Crystals of space group P2/c that contain silicon, density, lattice parameter a and formation energy

Values for density, lattice parameter a and formation energy of 10 crystals of space group P2/c that contain silicon come from PBEsol calculations run in VASP 6.6.1. Only the mean atomic mass is not a calculated value. It follows from the formula.

```
crystal   density (g/cm³)   a (Å)  formation energy (eV/atom)  mean atomic mass (u)
ZrSiO4                4.5  5.2932                     -2.9843                  30.6
ZrTiSi4               4.6  4.8732                     -0.6403                  41.9
Ti2Si3Ge              4.9  4.8139                     -0.6198                  42.1
ZrVSi4                4.9  4.8098                     -0.5557                  42.4
ZrNbSi4               5.4  4.8965                     -0.6524                  49.4
HfTiSi4               6.3  4.8426                     -0.6238                  56.4
TiTaSi4               6.7  4.7593                     -0.6233                  56.9
ZrHfSi4               6.6  4.9614                     -0.6400                  63.7
HfTaSi4               8.7  4.8646                     -0.5858                  78.6
HfWSi4                9.1  4.7752                     -0.4571                  79.1
```

ZrSiO4 has the largest lattice parameter a (5.2932 Å), TiTaSi4 the smallest (4.7593 Å). Where the lattice parameter a is larger, the formation energy is mostly lower.

One exception is ZrVSi4. Its lattice parameter a is larger than that of TiTaSi4 (4.8098 Å vs 4.7593 Å), but its formation energy is higher (-0.5557 eV/atom vs -0.6233 eV/atom). The lattice parameter a averages 4.9668 Å over the 5 crystals that contain zirconium and 4.8111 Å over the rest.